### Lattice parameter c and longitudinal speed of sound: crystals of space group I-4m2 that contain arsenic

We calculated the lattice parameter c and longitudinal speed of sound of 7 crystals of space group I-4m2 that contain arsenic with PBE, using CP2K 2026.2. The table collects the results. The column with the mean atomic mass needs no calculation. The formula fixes it.

| crystal | c (Å) | mean atomic mass (u) | longitudinal speed of sound (km/s) |
|---|---|---|---|
| In3Sb2As | 19.4586 | 110.5 | 3.6 |
| In3AsP2 | 18.1257 | 80.2 | 4.4 |
| In3AsN2 | 16.3095 | 74.6 | 4.5 |
| Al2InAs2N | 15.8134 | 55.4 | 5.2 |
| Al3SbAs2 | 17.6762 | 58.8 | 5.3 |
| AlB2As3 | 15.7865 | 45.6 | 6.7 |
| Al3AsP2 | 16.7342 | 36.3 | 7.0 |

Crystals with a higher longitudinal speed of sound mostly have a lower mean atomic mass. Compare Al3SbAs2 and Al2InAs2N. The longitudinal speed of sound of Al3SbAs2 is higher, 5.3 km/s against 5.2 km/s, but its mean atomic mass is higher: 58.8 u against 55.4 u. Mean longitudinal speed of sound: 4.4 km/s for the 4 crystals that contain indium, 6.3 km/s for all others.